Below are the longitudinal speed of sound, volume per atom, Poisson's ratio and transverse speed of sound of 9 crystals that contain nitrogen. The values are results of SevenNet-l3i5 calculations carried out with SevenNet 0.13.0.

```
crystal,structure,longitudinal speed of sound (km/s),volume per atom (Å³),Poisson's ratio,transverse speed of sound (km/s)
Sc5Al2N7,C2/m,9.6,10.713,0.2346,5.657
HfSiGe2N4O2,P1,5.3,15.116,0.2722,2.958
Cr2MoN3,P-62c,8.5,8.881,0.3152,4.404
Zr2VN3,Immm,7.7,11.235,0.3185,3.949
Ga3AsPN,P3m1,4.9,18.568,0.3191,2.526
ZrHfTi2N4O2,P1,6.9,11.776,0.3241,3.538
Y3GaN4,P-43m,5.8,16.766,0.3679,2.666
Si3Pb3N8,R3,5.1,13.224,0.3779,2.278
TiRuCN,P4/mmm,7.2,10.108,0.3914,3.022
```

The largest volume per atom in the table is that of Ga3AsPN, 18.568 Å³, and the smallest is that of Cr2MoN3, 8.881 Å³. The longitudinal speed of sound and the volume per atom tend to change in opposite directions: crystals with a higher longitudinal speed of sound mostly have a smaller volume per atom. This does not hold for Y3GaN4 and Si3Pb3N8: Y3GaN4 has the higher longitudinal speed of sound of the two, 5.8 km/s compared with 5.1 km/s, while its volume per atom of 16.766 Å³ is larger than the 13.224 Å³ of Si3Pb3N8.